Calculated values for crystals of space group P3m1, elastic constant C33 and formation energy

The following table gives calculated elastic constant C33 and formation energy for 12 crystals of space group P3m1. The calculations used PET-OMat-S and were carried out in UPET.

```
crystal       C33 (GPa)  formation energy (eV/atom)
TaGeC2            345.0                       0.226
InNi2Au2          150.1                       0.180
Ni2Cu3Au4Sn3       69.5                       0.009
Al3BiSbP          107.1                      -0.129
AlCoIr2           458.0                      -0.190
Mn3Co2PtSb3       180.2                      -0.190
Al4Ni3Cu2Ru       268.3                      -0.301
Pt2Ir2SiGe        176.8                      -0.318
Al2B2P3N          329.1                      -0.439
Zn4Cd4Te7Se        76.0                      -0.475
Mg3HgTe3S          57.2                      -0.781
Hf3Nb3CN5         387.2                      -1.298
```

No clear trend links formation energy to elastic constant C33 in this set of crystals. The highest formation energy in the table belongs to TaGeC2, and the lowest formation energy belongs to Hf3Nb3CN5.